Results for crystals that contain selenium: density of states near the Fermi level, maximum atomic spin moment and formation energy

The following table gives 12 crystals that contain selenium together with their density of states near the Fermi level, maximum atomic spin moment and formation energy, as obtained from rev-vdW-DF2 calculations run in VASP. Not every crystal in this list is necessarily one that can be made. Calculations of this kind cannot settle that question, and some of the crystals exist only on paper.

```
crystal,structure,DOS within 0.2 eV of the Fermi level (states/eV per atom),max. spin moment of an atom (μB),formation energy (eV/atom)
MnGeSeS,Pmn2_1,0.2,4.28,-0.324
VSnSe2S2,P-3m1,0.3,1.15,-0.569
VGe2SbSe5,P3m1,0.4,2.01,-0.318
CrPtSe4,P-3m1,0.4,2.71,-0.404
VSn2Se6,P-3m1,0.4,1.42,-0.398
ZrCrSe4,P2/m,0.4,2.52,-0.864
TiVSe3S,P3m1,0.4,0.98,-0.991
ReSnSe4,P3m1,0.5,0.85,-0.089
NiSiP2Se6,C2,0.5,0.84,-0.053
VSe2,R3m,0.7,0.74,-0.718
V2Te2SeS,P3m1,0.7,0.82,-0.545
Co2SeI2O,Pmm2,1.0,0.85,-0.442
```

The maximum atomic spin moment runs against the density of states near the Fermi level here. In most pairs of crystals, the one with the higher density of states near the Fermi level has the smaller maximum atomic spin moment. Not every pair follows this pattern. Compare CrPtSe4 and VSnSe2S2: CrPtSe4 has the higher density of states near the Fermi level, 0.4 states/eV per atom to 0.3 states/eV per atom, and still its maximum atomic spin moment, 2.71 μB, is larger than the 1.15 μB of VSnSe2S2. The maximum atomic spin moment ranges from 0.74 μB for VSe2 up to 4.28 μB for MnGeSeS.